### The density, shear modulus, Poisson's ratio and longitudinal speed of sound of crystals of two elements

Listed are 11 crystals of two elements with their density, shear modulus, Poisson's ratio and longitudinal speed of sound, each calculated with PW91 in VASP.

```
crystal   structure  density (g/cm³)  shear modulus (GPa)  Poisson's ratio  longitudinal speed of sound (km/s)
AlN        wurtzite            3.204                122.5             0.24                              10.579
Ni3Si    Cu3Au type            7.838                101.0             0.29                               6.633
AlFe      CsCl type            5.799                100.1             0.26                               7.327
HfRu      CsCl type           13.579                 95.6             0.29                               4.900
FeNi3    Cu3Au type            8.665                 94.3             0.29                               6.089
FeRu      CsCl type           10.110                 92.1             0.32                               5.855
SiGe       wurtzite            3.783                 53.5             0.21                               6.198
ScSe      NiAs type            4.942                 48.9             0.25                               5.456
AlAs       wurtzite            3.597                 38.9             0.26                               5.766
Nb3W         P4/mmm           10.872                 38.8             0.41                               4.828
SiSn5         P-3m1            5.077                 21.5             0.27                               3.682
```

At the extremes of density stand HfRu with 13.579 g/cm³ and AlN with 3.204 g/cm³. As a tendency, crystals whose density is higher also have a higher Poisson's ratio. An exception is HfRu: its density is higher than that of FeRu (13.579 g/cm³ against 10.110 g/cm³), yet its Poisson's ratio is lower (0.29 against 0.32). Among the crystals, 3 contain aluminium. Their mean density is 4.200 g/cm³, that of the others 8.108 g/cm³.